**Summary of surface energy, mean nearest-neighbour distance and density of states near the Fermi level for films with (100) faces that contain tungsten**

The table lists the surface energy, mean nearest-neighbour distance and density of states near the Fermi level of 12 films with (100) faces that contain tungsten, calculated with PBEsol in Quantum ESPRESSO 7.5.

```
crystal         crystal structure    film  surface energy (J/m²)  mean nearest-neighbour distance (Å)  DOS within 0.2 eV of the Fermi level (states/eV per atom)
NbW(100)                     Cmmm  11.2 Å                    3.7                                2.699                                                       1.18
WMo3N2(100)                  Imm2   4.2 Å                    2.3                                2.080                                                       0.92
WSiGe(100)                   I4mm   6.5 Å                    2.6                                2.574                                                       0.73
WMoSi2Ge2(100)               C2/m   8.0 Å                    2.1                                2.575                                                       0.65
TiWSi2(100)                  Imm2   6.2 Å                    2.4                                2.494                                                       0.62
RuWO4(100)                   Cmmm  10.1 Å                    1.7                                1.921                                                       0.61
WMoC(100)                  Pca2_1  12.1 Å                    3.4                                2.073                                                       0.59
WP(100)                      Pnma   5.7 Å                    2.5                                2.424                                                       0.53
Nb2RuWN3(100)                Imm2  10.5 Å                    1.6                                2.071                                                       0.49
W2MoSi6(100)                 Fmmm   9.1 Å                    2.5                                2.523                                                       0.49
WP2(100)                     C2/m   3.7 Å                    1.8                                2.421                                                       0.46
IrWO4(100)                P-42_1m   6.9 Å                    1.3                                1.895                                                       0.37
```

The mean nearest-neighbour distance and the surface energy tend to rise together, with a larger mean nearest-neighbour distance usually accompanied by a higher surface energy. One departure from this is found for WMoSi2Ge2(100) compared with WMoC(100). The mean nearest-neighbour distance is larger for WMoSi2Ge2(100) (2.575 Å against 2.073 Å), but the surface energy is lower (2.1 J/m² against 3.4 J/m²). For WMo3N2(100) (2.080 Å) and WMoC(100) (2.073 Å), the mean nearest-neighbour distance is nearly the same, whereas the surface energy is 2.3 J/m² for the former and 3.4 J/m² for the latter. At the ends of the range of the surface energy stand NbW(100) (3.7 J/m²) and IrWO4(100) (1.3 J/m²).